Calculated minimum direct gaps for crystals of space group Cm

Here are 8 crystals of space group Cm with their minimum direct gaps, calculated with PBE using Quantum ESPRESSO. The crystal structures were relaxed with PBEsol before these calculations. Unlike the other columns, the mean atomic mass is simply worked out from the formula.

| crystal | minimum direct gap (eV) | mean atomic mass (u) |
|---|---|---|
| Sc2SiGeO7 | 4.7 | 27.5 |
| Al4GaBN6 | 3.9 | 22.7 |
| Sc2AlN3 | 2.2 | 26.5 |
| YGa5N6 | 1.9 | 43.5 |
| YAl3In2N6 | 1.6 | 40.3 |
| MgPb3Se2S2 | 1.1 | 108.5 |
| Al6SbAsP4 | 1.1 | 40.2 |
| AlB3PN3 | 1.0 | 16.6 |

Looking at minimum direct gap, Sc2SiGeO7 comes out highest at 4.7 eV and AlB3PN3 lowest at 1.0 eV. For these crystals, the minimum direct gap does not follow the mean atomic mass in any obvious way.